Crystals of two elements: band gaps

Calculations with G0W0@r2SCAN in VASP were carried out for 9 crystals of two elements. The table gives the resulting band gaps. All calculations start from geometries relaxed with rVV10. The mean atomic mass is derived from the formula alone and does not come from the calculations.

| crystal | structure | band gap (eV) | mean atomic mass (u) |
|---|---|---|---|
| ZnS | P6_222 | 2.632 | 48.7 |
| GeTe | R3m | 0.857 | 100.1 |
| PbS | rock salt | 1.109 | 119.6 |
| Ta2O5 | C2/m | 3.607 | 63.1 |
| GeTe | rock salt | 0.532 | 100.1 |
| HgS | P3_221 | 2.128 | 116.3 |
| V2O5 | P-1 | 3.368 | 26.0 |
| CdS | P3_221 | 1.826 | 72.2 |
| Nb2O5 | C2/m | 3.594 | 38.0 |

The largest band gap in the table belongs to Ta2O5, at 3.607 eV. The smallest belongs to GeTe (rock salt), at 0.532 eV. There is a general tendency for the band gap to be smaller in crystals whose mean atomic mass is higher.

Comparing PbS with GeTe (rock salt) gives a counterexample. The mean atomic mass is higher for PbS (119.6 u against 100.1 u), while the band gap is larger (1.109 eV against 0.532 eV). Taking the 3 crystals that contain oxygen as a group gives a mean band gap of 3.523 eV, compared with 1.514 eV for the rest of the table.